The table lists 8 crystals of space group R-3 together with their mean nearest-neighbour distance, shear modulus and bulk modulus. All values were calculated with PET-OMat-S in UPET.

| crystal | mean nearest-neighbour distance (Å) | shear modulus (GPa) | bulk modulus (GPa) |
|---|---|---|---|
| ZrV6N7 | 1.976 | 38.83 | 241 |
| Cd2SiGeO6 | 1.927 | 95.85 | 197 |
| FeCoO3 | 1.933 | 99.38 | 191 |
| CaMnO3 | 2.011 | 60.82 | 127 |
| Ni3PtAs8 | 2.415 | 53.56 | 117 |
| MgMnC2O6 | 1.474 | 52.44 | 98 |
| ScAlCl6 | 2.371 | 24.38 | 26 |
| VInO3 | 1.793 | 10.49 | 17 |

Ni3PtAs8 has the largest mean nearest-neighbour distance in the table, 2.415 Å. At the other end, MgMnC2O6 has the smallest mean nearest-neighbour distance, 1.474 Å. Knowing the mean nearest-neighbour distance of a crystal here tells us little about its bulk modulus. The two are not clearly related. ZrV6N7 has a mean nearest-neighbour distance of 1.976 Å and CaMnO3 one of 2.011 Å, so the two are nearly equal in this respect. Their bulk modulus tells a different story: 241 GPa for ZrV6N7, 127 GPa for CaMnO3.